### A table of effective hole mass and band gap for crystals that contain oxygen

Below you will find 6 crystals that contain oxygen. Their effective hole mass and band gap were calculated with r2SCAN+D3(BJ), and the unnamed code was the program used. As a preparation step, all crystal structures were relaxed with PBE. The column with the mean atomic mass is worked out from the formula and is not an output of the calculations.

| crystal | structure | hole mass (mₑ) | mean atomic mass (u) | band gap (eV) |
|---|---|---|---|---|
| Mg3Zn4CdO8 | Pm | 0.81 | 36 | 1.7 |
| Na2Nb2S3O3 | R3 | 0.91 | 38 | 1.3 |
| MgZn7O8 | Pm | 0.66 | 38 | 1.4 |
| Na2Nb2Se3O3 | R3 | 0.66 | 52 | 0.8 |
| Lu4NbAlO10 | Cc | 4.39 | 61 | 3.9 |
| Ta2O5 | Pmmn | 2.26 | 63 | 2.8 |

One trend stands out: when the band gap is larger, the effective hole mass is in most cases larger too. Not every pair follows it. Compare Mg3Zn4CdO8 and Na2Nb2S3O3: the band gap of Mg3Zn4CdO8 is 1.7 eV, that of Na2Nb2S3O3 is 1.3 eV, but for the effective hole mass we find 0.81 mₑ for Mg3Zn4CdO8 and 0.91 mₑ for Na2Nb2S3O3, so the effective hole mass of Mg3Zn4CdO8 is smaller.